Calculated density of states near the Fermi level, mean nearest-neighbour distance and surface energy of films that contain tin

Here we compare 10 films that contain tin. For each one the table gives the density of states near the Fermi level, mean nearest-neighbour distance and surface energy. The values come from PBEsol calculations in VASP 6.6.1.

| crystal | crystal structure | film | DOS within 0.2 eV of the Fermi level (states/eV per atom) | mean nearest-neighbour distance (Å) | surface energy (J/m²) |
|---|---|---|---|---|---|
| CuSnO2(100) | P4/nmm | 3.8 Å | 0.21 | 2.003 | 0.412 |
| In2AuSn2(010) | Fmm2 | 4.9 Å | 0.51 | 2.966 | 0.495 |
| Mg3Sn(0001) | P6_3/mmc | 7.8 Å | 0.59 | 3.127 | 0.566 |
| CuAgSn(001) | I4/mmm | 12.6 Å | 0.35 | 2.693 | 0.608 |
| In3Au2Sn(11-20) | R3m | 4.6 Å | 0.49 | 2.814 | 0.681 |
| HgPtSn(110) | half-Heusler | 4.5 Å | 0.65 | 2.725 | 0.825 |
| Ni3Sn4(001) | C2/m | 15.0 Å | 0.56 | 2.548 | 1.080 |
| NiCu2Sn(100) | Pmmn | 8.6 Å | 0.49 | 2.553 | 1.242 |
| HfSn(11-20) | R-3m | 9.6 Å | 0.78 | 2.957 | 1.284 |
| Ti3Sn(001) | Cmcm | 4.7 Å | 1.92 | 2.702 | 1.711 |

As a rule, a higher density of states near the Fermi level comes with a higher surface energy. The rule is a tendency, not a law. NiCu2Sn(100) has a density of states near the Fermi level of 0.49 states/eV per atom and a surface energy of 1.242 J/m². Mg3Sn(0001) has a higher density of states near the Fermi level, 0.59 states/eV per atom. Its surface energy, 0.566 J/m², is nonetheless lower. This pair goes against the trend. Ti3Sn(001) has the highest surface energy in the table, at 1.711 J/m². CuSnO2(100) has the lowest, at 0.412 J/m².